The calculations cover 7 crystals that contain selenium. They were run with revPBE in the unnamed code. The table collects the resulting densities. Mean atomic mass needs no calculation of the crystal. The formula fixes it.

| crystal | structure | density (g/cm³) | mean atomic mass (u) |
|---|---|---|---|
| ZnSe | zinc blende | 4.9 | 72.18 |
| GeSe | rock salt | 5.4 | 75.80 |
| CdSe | zinc blende | 5.2 | 95.69 |
| LaSe | rock salt | 6.2 | 108.94 |
| TaSbSe | P4/mmm | 8.4 | 127.23 |
| HgSe | zinc blende | 7.3 | 139.78 |
| PbSe | rock salt | 7.7 | 143.09 |

The highest density in the table is that of TaSbSe. The lowest is that of ZnSe. The density and the mean atomic mass tend to go together. A higher density mostly comes with a higher mean atomic mass. An exception appears with GeSe and CdSe. Of the two, GeSe has the higher density: 5.4 g/cm³ versus 5.2 g/cm³. Its mean atomic mass, however, is lower: 75.80 u versus 95.69 u. Density is mean atomic mass divided by volume per atom. CdSe has the heavier atoms. But its volume per atom is 30.7 Å³, compared with 23.2 Å³ for GeSe. That larger volume makes CdSe the less dense crystal. The series ZnSe 4.9 g/cm³, CdSe 5.2 g/cm³, HgSe 7.3 g/cm³ replaces one element by the next one down its group. The density goes up every time.